This memo covers 9 point defects in crystals that contain arsenic. For each, change in volume per atom, distance to the site's neighbours and maximum gap near the Fermi level were calculated with PBEsol, using VASP.

| crystal | crystal structure | defect | change in volume (%) | mean distance to neighbours (Å) | max. gap near the Fermi level (eV) |
|---|---|---|---|---|---|
| Al2Ga3As5 | Cm | C-doped, cell of 30 atoms | -4.30 | 2.0043 | 1.06 |
| Al3InAs4 | Cm | 16.7% Zn | -0.57 | 2.4475 | 1.08 |
| AlInAsP | R3m | Si-doped, +3% biaxial strain in the (0001) plane, cell of 28 atoms | 0.40 | 2.5298 | 0.77 |
| GaAlAs2 | P3m1 | Ge-doped, cell of 36 atoms | 0.53 | 2.5130 | 0.35 |
| Al3GaAs2P2 | Cm | Cd-doped, cell of 32 atoms | 1.12 | 2.5336 | 1.35 |
| K2Mg2SbAs | C2/c | S-doped, cell of 24 atoms | 1.13 | 2.6238 | 1.09 |
| AlBAs2 | I2_12_12_1 | Te-doped, cell of 32 atoms | 1.21 | 2.3333 | 0.60 |
| Ga2AsP | P3m1 | In-doped, cell of 36 atoms | 1.28 | 2.5714 | 0.54 |
| Mg3As2 | P-3m1 | Te-doped, cell of 30 atoms | 2.94 | 2.9722 | 0.86 |

The change in volume per atom of Te-doped Mg3As2 is the largest in the set (2.94 %). The change in volume per atom of C-doped Al2Ga3As5 is the smallest (-4.30 %). Sorting by change in volume per atom roughly sorts by distance to the site's neighbours too. A larger change in volume per atom mostly means a larger distance to the site's neighbours. Te-doped AlBAs2 and Si-doped AlInAsP go against this. Te-doped AlBAs2 has the larger change in volume per atom (1.21 % against 0.40 %), yet its distance to the site's neighbours is smaller: 2.3333 Å against 2.5298 Å.